Calculations with PET-OMat-S, run in UPET, supplied the Debye temperature and mean nearest-neighbour distance of the 9 crystals that contain bismuth collected in the table below.

| crystal | structure | elastic Debye temperature (K) | mean nearest-neighbour distance (Å) |
|---|---|---|---|
| AlB3Bi2As2 | Cm | 321.1 | 2.222 |
| In2Ni6BiSb | Pmm2 | 284.5 | 2.527 |
| Mn2AlBi | Pmn2_1 | 220.6 | 2.611 |
| NbFeBi | half-Heusler | 314.8 | 2.638 |
| Al5BiSb4 | R3m | 259.1 | 2.704 |
| Cu2AuBi3 | P-3m1 | 145.2 | 2.752 |
| GaBi | zinc blende | 169.0 | 2.803 |
| SrLaBi | I4/mmm | 172.5 | 3.483 |
| CsBi2 | cubic Laves | 129.7 | 3.677 |

At one end of the range stands CsBi2, whose mean nearest-neighbour distance of 3.677 Å is the largest here. At the other end is AlB3Bi2As2, with 2.222 Å. Broadly speaking, a larger mean nearest-neighbour distance goes hand in hand with a lower Debye temperature in this table. Not every crystal follows suit. Although SrLaBi exceeds Cu2AuBi3 in mean nearest-neighbour distance, with 3.483 Å against 2.752 Å, its Debye temperature of 172.5 K is higher than that of Cu2AuBi3, which is 145.2 K. With a mean nearest-neighbour distance of 2.611 Å for Mn2AlBi and 2.638 Å for NbFeBi, the two crystals are nearly matched, but their Debye temperature is not, at 220.6 K and 314.8 K.